# Calculated densities of states near the Fermi level for crystals that contain cobalt

Here are 21 crystals that contain cobalt with their densities of states near the Fermi level, calculated with r2SCAN using the unnamed code. All structures had been relaxed beforehand with PBE. Unlike the other columns, the mean atomic mass is simply worked out from the formula.

```
crystal	structure	DOS within 0.2 eV of the Fermi level (states/eV per atom)	mean atomic mass (u)
CoNi2Si6	Immm	0.13	38.31
Co2NiSi6	Immm	0.23	38.34
Co2NiSi6	I4/mmm	0.23	38.34
CoNiRuSi6	P3m1	0.33	43.02
Al4CoAg	R-3m	0.49	45.79
CrCo2Si	Heusler	0.46	49.49
Co2IrSi6	Immm	0.31	53.18
CoNiSiGe	P2_1	0.44	54.59
Fe2CoNi	Cm	0.68	57.33
MnCoNi6	P4/mmm	0.87	58.25
AlGaCo2Cu2As2	Pm	0.38	61.44
MnCo2Pd	P4mm	0.59	69.81
YGa5Co	P4/mmm	0.27	70.92
CoPd	R-3m	1.06	82.68
InCoCuSb	Pmn2_1	0.57	89.76
Fe2CoPt	Immm	0.62	91.43
CoAgSnSb	Pmn2_1	0.39	101.82
Co2CuAuSn2	P-3m1	0.68	102.63
Co3Ni2Pt3	R3m	0.88	109.93
Hf3CoPd2Ge3	Amm2	0.55	113.90
CoPtTe2	P-3m1	0.71	127.30
```

Broadly speaking, a crystal with a higher density of states near the Fermi level also has a higher mean atomic mass, but the pattern is not strict. Compare Fe2CoNi with CoAgSnSb. The density of states near the Fermi level of Fe2CoNi is higher (0.68 states/eV per atom against 0.39 states/eV per atom), and still its mean atomic mass of 57.33 u is lower than that of CoAgSnSb, which is 101.82 u. A mean density of states near the Fermi level of 0.30 states/eV per atom holds for the 7 crystals that contain silicon, compared with 0.62 states/eV per atom for the others.